Listed here are 6 sheets that contain phosphorus and their density of states near the Fermi level, work function and energy above the bulk, each value calculated by GPAW with PBE+D3(BJ).

\begin{tabular}{lrrrr}
\hline
crystal & form & DOS within 0.2 eV of the Fermi level (states/eV per atom) & work function (eV) & energy above the bulk (J/m²) \\
\hline
TiPBr & 2 layers & 0.192 & 5.5 & 0.352 \\
NiPSeS2 & 2 layers & 0.374 & 5.1 & 0.387 \\
ZrPbPBr & single layer & 0.422 & 4.2 & 0.426 \\
TiPS3 & single layer & 0.448 & 4.2 & 0.442 \\
ZrTiPTe2 & 2 layers & 0.465 & 5.0 & 0.612 \\
Ge2P2Te & 2 layers & 0.404 & 5.0 & 0.661 \\
\hline
\end{tabular}

A higher density of states near the Fermi level generally goes with a smaller work function here, though not in every case. ZrTiPTe2 and ZrPbPBr go against this: ZrTiPTe2 has the higher density of states near the Fermi level (0.465 states/eV per atom against 0.422 states/eV per atom) but the larger work function (5.0 eV against 4.2 eV).